Calculated minimum direct gaps of crystals of two elements

We calculated the minimum direct gaps of 11 crystals of two elements. The method was LDA, and the runs were done in Elk. The structures were relaxed beforehand. That was done with PBE. One column is different. The mean atomic mass comes from the formula, not from the calculations.

```
crystal              mean atomic mass (u)  minimum direct gap (eV)
SnC (zinc blende)                    65.4                      0.6
ZnTe (zinc blende)                   96.5                      0.8
ScN (P6_3/mmc)                       29.5                      1.0
AgI (wurtzite)                      117.4                      1.1
GaN (wurtzite)                       41.9                      1.7
AlP (wurtzite)                       29.0                      2.2
Na2S (antifluorite)                  26.0                      2.2
MgS (rock salt)                      28.2                      3.4
InF3 (ReO3 type)                     43.0                      3.8
MgF2 (fluorite)                      20.8                      6.5
CaF2 (fluorite)                      26.0                      7.0
```

CaF2 has the largest minimum direct gap here, 7.0 eV. SnC has the smallest, 0.6 eV. Now compare the mean atomic mass with the minimum direct gap. Crystals whose mean atomic mass is higher mostly have a smaller minimum direct gap. This is a tendency, not a strict rule. Compare InF3 with AlP. The mean atomic mass is 43.0 u for InF3 and 29.0 u for AlP. The minimum direct gap is 3.8 eV for InF3 and 2.2 eV for AlP. So here the trend breaks, since the minimum direct gap of InF3 is larger. Now split the table. 3 crystals contain fluorine. Their mean minimum direct gap is 5.8 eV. The others average 1.6 eV.